## Computed density, density of states near the Fermi level and mean nearest-neighbour distance for crystals of space group P4/mmm that contain bismuth

I calculated the density, density of states near the Fermi level and mean nearest-neighbour distance of 9 crystals of space group P4/mmm that contain bismuth with PBEsol, running GPAW 26.7.0, and set out the values in the table below.

| crystal | density (g/cm³) | DOS within 0.2 eV of the Fermi level (states/eV per atom) | mean nearest-neighbour distance (Å) |
|---|---|---|---|
| Na2CuBiF6 | 4.11 | 0.111 | 2.2836 |
| Sr2NbBiO6 | 6.22 | 0.141 | 2.2061 |
| NbPb2BiO6 | 9.05 | 0.213 | 2.2181 |
| NaYBi6 | 9.78 | 0.480 | 3.4070 |
| ZnSiBi2 | 9.19 | 0.491 | 3.0962 |
| Sc6GaBiC2 | 5.33 | 0.495 | 2.4108 |
| TlAuBi2 | 13.05 | 0.520 | 3.3098 |
| CaPbBi2 | 9.36 | 0.597 | 3.4308 |
| LaTi2BiO6 | 7.38 | 0.608 | 2.1172 |

- There is a tendency, though not a strict one, for the mean nearest-neighbour distance to increase with the density.
- Consider LaTi2BiO6 and Na2CuBiF6. The density is 7.38 g/cm³ for LaTi2BiO6 and 4.11 g/cm³ for Na2CuBiF6, so LaTi2BiO6 has the higher density. Its mean nearest-neighbour distance, however, is smaller: 2.1172 Å, as against 2.2836 Å.
- Likewise, NbPb2BiO6 has a higher density than Sc6GaBiC2, at 9.05 g/cm³ against 5.33 g/cm³, while its mean nearest-neighbour distance of 2.2181 Å is nonetheless smaller than the value of 2.4108 Å for Sc6GaBiC2.
- The density hardly distinguishes NbPb2BiO6 from ZnSiBi2, being 9.05 g/cm³ and 9.19 g/cm³ respectively. Their mean nearest-neighbour distance does: 2.2181 Å for NbPb2BiO6, 3.0962 Å for ZnSiBi2.
- Of the crystals in the table, TlAuBi2 has the highest density, 13.05 g/cm³, and Na2CuBiF6 the lowest, 4.11 g/cm³.